Computed minimum direct gaps for crystals of two elements

We used SIESTA 5.4.2 with LDA to calculate the minimum direct gaps of 11 crystals of two elements. The table shows the values. All structures were first relaxed with PBE. The mean atomic mass needs no calculation. It follows from the formula.

| crystal | minimum direct gap (eV) | mean atomic mass (u) |
|---|---|---|
| Si3Ge (R3) | 0.57 | 39 |
| FeP2 (Pnnm) | 0.57 | 39 |
| Ag2S (Cmcm) | 0.89 | 83 |
| In2O3 (R-3c) | 0.90 | 56 |
| NaS (P6_3/mmc) | 1.07 | 28 |
| SnS2 (Fd-3m) | 1.07 | 61 |
| RuP4 (P-1) | 1.30 | 45 |
| GeC (R-3m) | 1.72 | 42 |
| SiC (P6_3mc) | 3.31 | 20 |
| HfO2 (I4_1/amd) | 4.44 | 70 |
| SiO2 (C222_1) | 5.66 | 20 |

No clear relation between the mean atomic mass and the minimum direct gap is apparent in these data.